**Calculated values of formation energy, linear thermal expansion coefficient at 300 K and heat capacity at 300 K for crystals of space group I4/mmm**

The table reports formation energy, linear thermal expansion coefficient at 300 K and heat capacity at 300 K for 6 crystals of space group I4/mmm. These values were not measured but calculated, with PBEsol in VASP.

| crystal | formation energy (eV/atom) | linear thermal expansion at 300 K (×10⁻⁶/K) | isobaric heat capacity at 300 K (J/(K·mol of atoms)) |
|---|---|---|---|
| Hf2Au | -0.46 | 8.7 | 25.02 |
| LuNi2B2C | -0.54 | 6.9 | 19.18 |
| Al4Cu | -0.08 | 18.0 | 23.84 |
| SrCd2Ge2 | -0.34 | 18.0 | 25.28 |
| MoGe2 | -0.24 | 9.0 | 23.76 |
| TaNi2 | -0.35 | 8.1 | 24.19 |

Values of the formation energy range from -0.54 eV/atom for LuNi2B2C to -0.08 eV/atom for Al4Cu. In most cases, the linear thermal expansion coefficient at 300 K is larger where the formation energy is higher. An exception to this tendency is provided by MoGe2 and SrCd2Ge2: MoGe2 has the higher formation energy of the two (-0.24 eV/atom against -0.34 eV/atom), yet its linear thermal expansion coefficient at 300 K (9.0 ×10⁻⁶/K) is smaller than that of SrCd2Ge2 (18.0 ×10⁻⁶/K).